Here we consider 10 crystals that contain oxygen and report their density and mean nearest-neighbour distance, which were calculated at the PET-OMAD-S level with UPET. The column for mean atomic mass is derived from the chemical formula rather than from the calculations.

| crystal | structure | density (g/cm³) | mean nearest-neighbour distance (Å) | mean atomic mass (u) |
|---|---|---|---|---|
| KIO3 | R3m | 4.206 | 2.09 | 42.80 |
| NaAgO | I4/mmm | 4.771 | 2.14 | 48.95 |
| NbAlO4 | P2/c | 5.072 | 1.89 | 30.65 |
| Sr2MoO4 | I4/mmm | 5.785 | 2.11 | 47.88 |
| LaNbO4 | C2/c | 5.864 | 1.98 | 49.30 |
| Zn2SnO4 | Pbam | 6.430 | 1.95 | 44.78 |
| Ba4Zr3HfO12 | Im-3m | 6.806 | 2.26 | 59.67 |
| CdHgO2 | R-3m | 8.784 | 2.06 | 86.25 |
| GaPb2SbO6 | P4/mmm | 9.289 | 2.11 | 70.19 |
| ZnWPb2O6 | Fm-3m | 9.944 | 2.12 | 75.96 |

The density ranges from 4.206 g/cm³ for KIO3 to 9.944 g/cm³ for ZnWPb2O6. Crystals with a higher density tend to have a higher mean atomic mass as well.

Among the departures from this tendency is Zn2SnO4. Its density of 6.430 g/cm³ exceeds the 4.771 g/cm³ of NaAgO, whereas its mean atomic mass (44.78 u) is lower than the 48.95 u found for NaAgO. The lower density of NaAgO follows from the space its atoms occupy. Its volume per atom is 17.04 Å³, compared with 11.56 Å³ for Zn2SnO4, and this outweighs the heavier atoms, because density is mean atomic mass over volume per atom.